The table below lists the minimum optical phonon frequency and shear modulus of 17 crystals that contain palladium, all calculated with MACE-MPA-0 in MACE 0.3.16.

```json
[
  {"crystal": "Co4PdPt2Rh", "structure": "P2/m", "min. optical phonon at Γ (cm⁻¹)": 22, "shear modulus (GPa)": 103},
  {"crystal": "Co6NiPd", "structure": "Pmm2", "min. optical phonon at Γ (cm⁻¹)": 95, "shear modulus (GPa)": 87},
  {"crystal": "Co3Ni2Pd5", "structure": "Cmmm", "min. optical phonon at Γ (cm⁻¹)": 92, "shear modulus (GPa)": 81},
  {"crystal": "Fe3Pd4Pt", "structure": "P4/mmm", "min. optical phonon at Γ (cm⁻¹)": 81, "shear modulus (GPa)": 74},
  {"crystal": "V6PdSi", "structure": "Pm-3", "min. optical phonon at Γ (cm⁻¹)": 112, "shear modulus (GPa)": 72},
  {"crystal": "Fe3CoNiPd", "structure": "Amm2", "min. optical phonon at Γ (cm⁻¹)": 128, "shear modulus (GPa)": 63},
  {"crystal": "PdPtSi2", "structure": "Pmc2_1", "min. optical phonon at Γ (cm⁻¹)": 46, "shear modulus (GPa)": 63},
  {"crystal": "Ti2MnAl2FePd2", "structure": "P-4m2", "min. optical phonon at Γ (cm⁻¹)": 92, "shear modulus (GPa)": 61},
  {"crystal": "FePd3", "structure": "Pmmn", "min. optical phonon at Γ (cm⁻¹)": 87, "shear modulus (GPa)": 50},
  {"crystal": "AlFePdRh", "structure": "Pmmm", "min. optical phonon at Γ (cm⁻¹)": 76, "shear modulus (GPa)": 45},
  {"crystal": "Fe3Pd", "structure": "Cu3Au type", "min. optical phonon at Γ (cm⁻¹)": 125, "shear modulus (GPa)": 40},
  {"crystal": "ScPdSb", "structure": "half-Heusler", "min. optical phonon at Γ (cm⁻¹)": 159, "shear modulus (GPa)": 35},
  {"crystal": "NiPd5SiGe2", "structure": "Pm", "min. optical phonon at Γ (cm⁻¹)": 33, "shear modulus (GPa)": 35},
  {"crystal": "MgPdF4", "structure": "Cmmm", "min. optical phonon at Γ (cm⁻¹)": 64, "shear modulus (GPa)": 32},
  {"crystal": "ScInPdPt", "structure": "F-43m", "min. optical phonon at Γ (cm⁻¹)": 77, "shear modulus (GPa)": 27},
  {"crystal": "CuPdSn2", "structure": "Pnnm", "min. optical phonon at Γ (cm⁻¹)": 43, "shear modulus (GPa)": 25},
  {"crystal": "LiInAgPd", "structure": "F-43m", "min. optical phonon at Γ (cm⁻¹)": 102, "shear modulus (GPa)": 19}
]
```

The shear modulus spans from 19 GPa for LiInAgPd up to 103 GPa for Co4PdPt2Rh. The minimum optical phonon frequency does not follow the shear modulus in any clear way in this set. For the 4 crystals that contain cobalt, the mean shear modulus is 84 GPa. The rest of the table averages 44 GPa.